# Lattice parameter b and lattice parameter a for a set of crystals of space group Pmma

For 12 crystals of space group Pmma, the lattice parameter b and lattice parameter a were calculated with LDA using GPAW. The values are given below.

\begin{tabular}{lrr}
\hline
crystal & b (Å) & a (Å) \\
\hline
HfTaSi4 & 3.5697 & 3.5979 \\
Si2GeSn & 4.0496 & 3.9998 \\
CoPd & 2.6189 & 4.1852 \\
VPt & 2.6481 & 4.3192 \\
IrMo & 2.7263 & 4.3774 \\
IrW & 2.7365 & 4.4080 \\
PtW & 2.7151 & 4.4402 \\
NbIr & 2.7948 & 4.5197 \\
NbPt & 2.7532 & 4.5545 \\
TaPt & 2.7565 & 4.5777 \\
CdAu & 3.0425 & 4.7445 \\
MgCd & 3.1550 & 4.8319 \\
\hline
\end{tabular}

No consistent tendency linking lattice parameter a to lattice parameter b can be made out from these data. The series VPt 4.3192 Å, NbPt 4.5545 Å, TaPt 4.5777 Å differs only in one element, taken from successive rows of the same group. The lattice parameter a rises steadily along it.